The table below lists the volume per atom and density I have calculated so far for 14 crystals that contain potassium, using r2SCAN in VASP. The mean atomic mass in the table is not a calculated result. It follows directly from the formula of each crystal.

```
crystal,structure,volume per atom (Å³),mean atomic mass (u),density (g/cm³)
KLaTi2O6,Amm2,12.0,36.97,5.13
K2GeF6,P-3m1,13.9,29.42,3.51
K3SiF7,P4/mbm,14.5,25.31,2.89
K2SnF6,P-3m1,15.2,34.54,3.78
KTiTlF6,P3m1,15.3,45.04,4.89
KIO3,P1,17.6,42.80,4.04
KAs4IO6,P6/mmm,18.8,46.81,4.15
K2Sn2O3,R-3m,21.3,51.94,4.05
KAuC2N2,R-3,22.2,48.02,3.59
K2LiSbCl6,Fm-3m,27.2,41.96,2.56
KLiBr2,P4/mmm,29.9,51.46,2.86
K2Pb7,P-3m1,35.0,169.84,8.05
K4PbTeC,R3m,42.9,71.89,2.78
Cs2KAlI6,Fm-3m,45.5,109.33,3.99
```

On the whole, a higher mean atomic mass is mostly found in the crystals whose volume per atom is larger. The trend fails for K2LiSbCl6 and KAs4IO6. K2LiSbCl6 leads in volume per atom, 27.2 Å³ to 18.8 Å³, and yet its mean atomic mass of 41.96 u is lower than the 46.81 u of KAs4IO6. I split the table: the mean volume per atom is 14.7 Å³ for the 4 crystals that contain fluorine and 27.2 Å³ for the remaining ones.